The table lists the calculated density of states near the Fermi level and work function of 11 films with (100) faces, obtained with SCAN in GPAW. Structural relaxation was carried out beforehand with PBE.

```
crystal          crystal structure                     film  DOS within 0.2 eV of the Fermi level (states/eV per atom)  work function (eV)
NaAlGe(100)                 P4/nmm                   10.5 Å                                                       0.17               3.561
HfTiN2(100)                 P4/nmm                    9.4 Å                                                       0.36               3.504
ZrPtGe2(100)                Pmn2_1                    8.2 Å                                                       0.47               4.197
CoAuGe2(100)                Pmn2_1                    7.3 Å                                                       0.52               4.705
Ta5As3P2(100)                    –    9 Å, P at the surface                                                       0.54               4.796
TiTaSi2(100)                     –   7 Å, Ti at the surface                                                       0.65               4.147
TiTa2NbSi4(100)                  –   7 Å, Nb at the surface                                                       0.68               4.146
TiGa3(100)                  I4/mmm                    3.8 Å                                                       0.78               4.231
PtMo(100)                        –  11 Å, Mo at the surface                                                       0.80               5.209
TiCu(100)                        –   8 Å, Cu at the surface                                                       0.87               3.590
Ti5Cu3Ag2(100)                   –   8 Å, Ag at the surface                                                       0.96               3.760
```

In this set, the density of states near the Fermi level does not follow the work function in any clear way. The work function of NaAlGe(100) (3.561 eV) is close to that of TiCu(100) (3.590 eV), whereas their density of states near the Fermi level differs clearly, at 0.17 states/eV per atom and 0.87 states/eV per atom.